**Table of crystals of space group I4mm with mean nearest-neighbour distance and transverse speed of sound**

Each row of the table is one of 15 crystals of space group I4mm. The columns give the mean nearest-neighbour distance and transverse speed of sound. These are results of PET-OMAD-S calculations in UPET.

\begin{tabular}{lrr}
\hline
crystal & mean nearest-neighbour distance (Å) & transverse speed of sound (km/s) \\
\hline
AlCu2Ag2 & 2.5697 & 1.855 \\
Pd2Pt2SiGe3 & 2.4974 & 1.911 \\
KNa3Mg4Sb4 & 3.0171 & 2.001 \\
K3NaMg4Sb4 & 3.1056 & 2.052 \\
SrMg2InSn & 2.9944 & 2.199 \\
Zr4Ag4Si3Ge5 & 2.7024 & 2.934 \\
ZrHf3Si4Se2S2 & 2.6197 & 3.178 \\
Zr3Hf3WN7 & 2.2139 & 3.338 \\
Zr3HfSi4Se2S2 & 2.6248 & 3.486 \\
TiTaWC3 & 2.1234 & 3.650 \\
Hf2NbC2N & 2.2432 & 3.749 \\
Zr2Hf2TiN5 & 2.1843 & 3.840 \\
Nb2VCN2 & 2.0902 & 4.485 \\
Zr2VCN2 & 2.1228 & 4.535 \\
Ti2VCN2 & 2.0515 & 5.436 \\
\hline
\end{tabular}

Compare the mean nearest-neighbour distance with the transverse speed of sound. Where the mean nearest-neighbour distance is larger, the transverse speed of sound tends to be lower. An exception is SrMg2InSn. Its mean nearest-neighbour distance of 2.9944 Å is larger than the 2.5697 Å of AlCu2Ag2. Its transverse speed of sound of 2.199 km/s is higher than the 1.855 km/s of AlCu2Ag2. Compare Zr4Ag4Si3Ge5 with Pd2Pt2SiGe3. The mean nearest-neighbour distance is 2.7024 Å for Zr4Ag4Si3Ge5 and 2.4974 Å for Pd2Pt2SiGe3. Zr4Ag4Si3Ge5 thus has the larger mean nearest-neighbour distance. Its transverse speed of sound is nevertheless higher, with 2.934 km/s versus 1.911 km/s. This is another exception. The mean nearest-neighbour distance ranges from 2.0515 Å for Ti2VCN2 to 3.1056 Å for K3NaMg4Sb4.